## Calculated energy above the bulk, mean nearest-neighbour distance and minimum direct gap for sheets that contain lead

Here we report the energy above the bulk, mean nearest-neighbour distance and minimum direct gap for 9 sheets that contain lead, all calculated with LDA using SIESTA.

```json
[
  {"crystal": "PbI2", "form": "4 layers", "energy above the bulk (J/m²)": 0.2, "mean nearest-neighbour distance (Å)": 3.20, "minimum direct gap (eV)": 2.145},
  {"crystal": "MgPbO2", "form": "4 layers", "energy above the bulk (J/m²)": 0.3, "mean nearest-neighbour distance (Å)": 2.09, "minimum direct gap (eV)": 1.391},
  {"crystal": "CdPbTe2", "form": "3 layers", "energy above the bulk (J/m²)": 0.4, "mean nearest-neighbour distance (Å)": 2.85, "minimum direct gap (eV)": 0.712},
  {"crystal": "PbBi2Te4", "form": "single layer", "energy above the bulk (J/m²)": 0.4, "mean nearest-neighbour distance (Å)": 3.10, "minimum direct gap (eV)": 1.289},
  {"crystal": "SnPb2O3", "form": "single layer", "energy above the bulk (J/m²)": 0.4, "mean nearest-neighbour distance (Å)": 2.24, "minimum direct gap (eV)": 2.354},
  {"crystal": "PbSe", "form": "single layer", "energy above the bulk (J/m²)": 0.5, "mean nearest-neighbour distance (Å)": 2.81, "minimum direct gap (eV)": 1.224},
  {"crystal": "PbF4", "form": "single layer", "energy above the bulk (J/m²)": 0.5, "mean nearest-neighbour distance (Å)": 2.05, "minimum direct gap (eV)": 2.497},
  {"crystal": "Sn3PbO4", "form": "single layer", "energy above the bulk (J/m²)": 0.6, "mean nearest-neighbour distance (Å)": 2.21, "minimum direct gap (eV)": 2.706},
  {"crystal": "PbSeO3", "form": "2 layers", "energy above the bulk (J/m²)": 1.1, "mean nearest-neighbour distance (Å)": 1.88, "minimum direct gap (eV)": 3.049}
]
```

- PbSeO3 has the largest minimum direct gap in the table, at 3.049 eV, and CdPbTe2 has the smallest, at 0.712 eV.
- The mean nearest-neighbour distance and the minimum direct gap tend to move in opposite directions: a larger mean nearest-neighbour distance usually comes with a smaller minimum direct gap.
- The tendency does not hold for PbI2 and PbSe. Although PbI2 has a larger mean nearest-neighbour distance (3.20 Å, against 2.81 Å for PbSe), its minimum direct gap of 2.145 eV is larger than the 1.224 eV of PbSe.
- For the 4 crystals that contain oxygen, the minimum direct gap averages 2.375 eV, compared with 1.573 eV for the rest.